For 6 crystals of space group R-3m that contain fluorine, we calculated the entropy at 298 K, maximum zone-centre phonon frequency without LO shift and mean nearest-neighbour distance with PBEsol, using VASP 6.6.1. The results are collected in the table that follows. Unlike the other columns, the mean atomic mass requires no calculation of the crystal. The formula alone fixes it.

| crystal | entropy at 298 K (J/(K·mol of atoms)) | mean atomic mass (u) | max. phonon at Γ, no LO shift (cm⁻¹) | mean nearest-neighbour distance (Å) |
|---|---|---|---|---|
| LaOF | 24.7 | 58.0 | 453.67 | 2.439 |
| YOF | 20.8 | 41.3 | 482.44 | 2.304 |
| LuOF | 23.3 | 70.0 | 487.87 | 2.234 |
| BaSiF6 | 22.9 | 34.9 | 708.98 | 1.840 |
| NaHF2 | 21.9 | 15.5 | 1709.78 | 1.435 |
| LiHF2 | 16.5 | 11.5 | 1773.54 | 1.361 |

As a rule of thumb, the mean atomic mass follows the entropy at 298 K here. A crystal whose entropy at 298 K is higher mostly has a mean atomic mass that is higher. One exception is LaOF. Its entropy at 298 K of 24.7 J/(K·mol of atoms) is higher than the 23.3 J/(K·mol of atoms) of LuOF, but its mean atomic mass, at 58.0 u, is lower than that of LuOF, at 70.0 u. Of the crystals in the table, 3 contain oxygen. Their mean entropy at 298 K is 22.9 J/(K·mol of atoms), against 20.4 J/(K·mol of atoms) for the others. Of all the crystals in the table, LaOF has the highest entropy at 298 K, at 24.7 J/(K·mol of atoms), and LiHF2 has the lowest, at 16.5 J/(K·mol of atoms).